Listed below are 14 crystals that contain indium with their formation energy and effective electron mass, all calculated with PBEsol using VASP 6.6.1.

```
crystal              formation energy (eV/atom)  electron mass (mₑ)
LaIn2PO6 (P-3m1)                        -1.7088                1.41
LaIn2BiO6 (Pmn2_1)                      -2.0361                1.00
Al2InSi3C3N3 (P31m)                     -0.6269                0.35
Sc6AlInN8 (Cm)                          -1.6646                0.34
AlGaIn2O6 (Imm2)                        -2.0137                0.31
Al5Ga2InN8 (Cm)                         -1.0763                0.24
ScAl2Ga2InN6 (Cm)                       -0.9394                0.24
InAuS2 (R-3m)                           -0.3797                0.19
In2O3 (Ia-3)                            -1.6856                0.17
YGa2InN4 (P-42m)                        -0.5958                0.17
GaInO3 (I4/mcm)                         -1.5643                0.14
Ga2InP3 (R3)                            -0.3074                0.12
Ga4InN5 (I-4m2)                         -0.4724                0.12
AlIn4As2P3 (Cm)                         -0.2553                0.05
```

The values of effective electron mass span from 1.41 mₑ for LaIn2PO6 down to 0.05 mₑ for AlIn4As2P3. The formation energy tends to fall as the effective electron mass rises across the table. The tendency does not hold for Al2InSi3C3N3 and In2O3. Although Al2InSi3C3N3 has a larger effective electron mass, 0.35 mₑ against 0.17 mₑ, its formation energy of -0.6269 eV/atom is higher than the -1.6856 eV/atom of In2O3. The tendency likewise fails for InAuS2 and GaInO3. With 0.19 mₑ, InAuS2 exceeds GaInO3 (0.14 mₑ) in effective electron mass, yet the formation energy of InAuS2 (-0.3797 eV/atom) is higher than that of GaInO3 (-1.5643 eV/atom). Averaged over the 5 crystals that contain oxygen, the effective electron mass is 0.61 mₑ. The remaining crystals average 0.20 mₑ.

The calculations say nothing about whether each crystal can actually be made. Several of them are hypothetical.